**Table of work function, mean nearest-neighbour distance and surface energy for films with (11-20) faces that contain tin**

This table covers 14 films with (11-20) faces that contain tin. For each, it gives the work function, mean nearest-neighbour distance and surface energy. We calculated them with PBE in the unnamed code.

| crystal | crystal structure | film | work function (eV) | mean nearest-neighbour distance (Å) | surface energy (J/m²) |
|---|---|---|---|---|---|
| Si3SnC2(11-20) | P3m1 | 5.3 Å | 4.633 | 1.9500 | 0.7 |
| Si3GeSnC3(11-20) | P3m1 | 8.5 Å | 4.606 | 1.9587 | 0.9 |
| Si3Ge2Sn2C3(11-20) | R3m | 5.4 Å | 4.716 | 1.9934 | 0.8 |
| GeSn4C3(11-20) | R3m | 5.7 Å | 4.325 | 2.0500 | 0.3 |
| Zr2SnC(11-20) | P6_3/mmc | 6.8 Å | 3.288 | 2.4019 | 1.9 |
| Ni3CuSn2(11-20) | P-6m2 | 4.3 Å | 4.391 | 2.5685 | 0.8 |
| CuAuSn2(11-20) | P-6m2 | 4.3 Å | 4.274 | 2.6127 | 0.6 |
| CuAuSnBi(11-20) | P3m1 | 6.7 Å | 4.395 | 2.7067 | 0.6 |
| AuPtSn2(11-20) | P-3m1 | 4.3 Å | 4.130 | 2.7121 | 0.5 |
| AuPdSn2(11-20) | P-3m1 | 4.2 Å | 4.158 | 2.7194 | 0.6 |
| Mg2Sn2As3(11-20) | R3m | 4.1 Å | 4.690 | 2.7241 | 0.3 |
| GaAg2Sn(11-20) | P-6m2 | 8.1 Å | 4.127 | 2.7535 | 0.4 |
| CdSnTe3(11-20) | R3m | 6.6 Å | 4.847 | 2.8087 | 0.2 |
| Sn2SeS(11-20) | R-3m | 6.3 Å | 4.177 | 2.8093 | 0.5 |

The mean nearest-neighbour distance and the work function show no clear relation in this table. The mean work function is 4.652 eV for the 3 crystals that contain silicon. It is 4.255 eV for the remaining ones.